The values of minimum direct gaps below were calculated, not measured. They cover 6 crystals of space group P2/m and were obtained with rev-vdW-DF2 in Quantum ESPRESSO 7.5. The mean atomic mass comes directly from the formula, not from the calculations.

\begin{tabular}{lrr}
\hline
crystal & mean atomic mass (u) & minimum direct gap (eV) \\
\hline
NiPtO4 & 53 & 0.51 \\
GeSn3S8 & 57 & 0.89 \\
TiPtS4 & 62 & 0.49 \\
ZrPtS4 & 69 & 0.80 \\
ZnCdBr4 & 83 & 2.80 \\
HfPtS4 & 84 & 0.90 \\
\hline
\end{tabular}

- The minimum direct gap ranges from 0.49 eV for TiPtS4 to 2.80 eV for ZnCdBr4.
- Where the minimum direct gap is larger, the mean atomic mass is usually higher too.
- NiPtO4 and TiPtS4 go against the tendency. The minimum direct gap is larger for NiPtO4, at 0.51 eV against 0.49 eV. Its mean atomic mass is still lower, at 53 u against 62 u.
- Consider GeSn3S8 and HfPtS4. Their minimum direct gap is almost equal, at 0.89 eV and 0.90 eV. Their mean atomic mass is not, at 57 u and 84 u.
- In the series TiPtS4 0.49 eV, ZrPtS4 0.80 eV, HfPtS4 0.90 eV, one element moves down a group. The minimum direct gap rises at each step.